FLEUR calculations with LDA provided the net spin moments per atom of the 20 crystals that contain oxygen in the table. Structural relaxation preceded these calculations and was performed with r2SCAN. The mean atomic mass is determined by the formula and requires no calculation.

\begin{tabular}{lrrr}
\hline
crystal & structure & net moment per atom (μB) & mean atomic mass (u) \\
\hline
NaSc2FeO6 & R-3 & 0.30 & 26 \\
TiVO4 & I-4m2 & 0.14 & 27 \\
VO2 & rutile & 0.30 & 28 \\
MgMnO2 & C2/m & 0.00 & 28 \\
V2O3 & R-3c & 0.45 & 30 \\
TiNbV2O8 & P2/m & 0.24 & 31 \\
LaAl2FeO6 & P4/mmm & 0.50 & 34 \\
SrVO3 & cubic perovskite & 0.01 & 37 \\
Ga2CoO4 & spinel & 0.43 & 37 \\
Ti3WO8 & C2/m & 0.00 & 38 \\
ZrMnO3 & R3c & 0.00 & 39 \\
Ca2CoWO6 & Fm-3m & 0.29 & 42 \\
ZrHfNbVO8 & I-4 & 0.17 & 45 \\
La2TiNiO6 & Fm-3m & 0.20 & 48 \\
BaCaCoWO6 & F-43m & 0.30 & 52 \\
Ba2TaFeO6 & Fm-3m & 0.48 & 61 \\
Ba2CoWO6 & Fm-3m & 0.30 & 61 \\
MnFeBi2O6 & R-3 & 0.70 & 62 \\
CuPb2TeO6 & I4/m & 0.00 & 70 \\
ZrRuPb2O6 & Fm-3m & 0.18 & 70 \\
\hline
\end{tabular}

The values show no systematic dependence of the net spin moment per atom on the mean atomic mass. Ba2CoWO6 and MnFeBi2O6 differ little in mean atomic mass, 61 u compared with 62 u, but considerably in net spin moment per atom, 0.30 μB compared with 0.70 μB.